**Crystals that contain selenium: volume per atom, transverse speed of sound, shear modulus and density**

Calculated values of the volume per atom, transverse speed of sound, shear modulus and density follow for 7 crystals that contain selenium. The method is PET-OMat-S, and the program is UPET.

```
crystal            volume per atom (Å³)  transverse speed of sound (km/s)  shear modulus (GPa)  density (g/cm³)
Cu3TeSe (Pmm2)                    18.33                             1.713                   21            7.195
CdHg5Se6 (Pm)                     30.67                             1.424                   15            7.170
Zn3HgSe4 (P-4m2)                  25.28                             1.994                   23            5.851
Zn6Te3SeS2 (P31m)                 25.39                             2.120                   23            5.005
ZnIn2Se2S2 (Cmm2)                 26.54                             2.083                   20            4.622
AlGaIn2SeS5 (P1)                  21.05                             2.380                   25            4.462
MgZnTeSe (R3m)                    28.43                             2.061                   18            4.326
```

In the table, AlGaIn2SeS5 has the highest shear modulus, at 25 GPa, and CdHg5Se6 has the lowest shear modulus, at 15 GPa. The volume per atom tends to fall as the shear modulus rises. Compare Zn3HgSe4 with Cu3TeSe: the shear modulus is 23 GPa and 21 GPa, so Zn3HgSe4 has the higher shear modulus. The volume per atom of Zn3HgSe4 (25.28 Å³) is nevertheless larger than that of Cu3TeSe (18.33 Å³).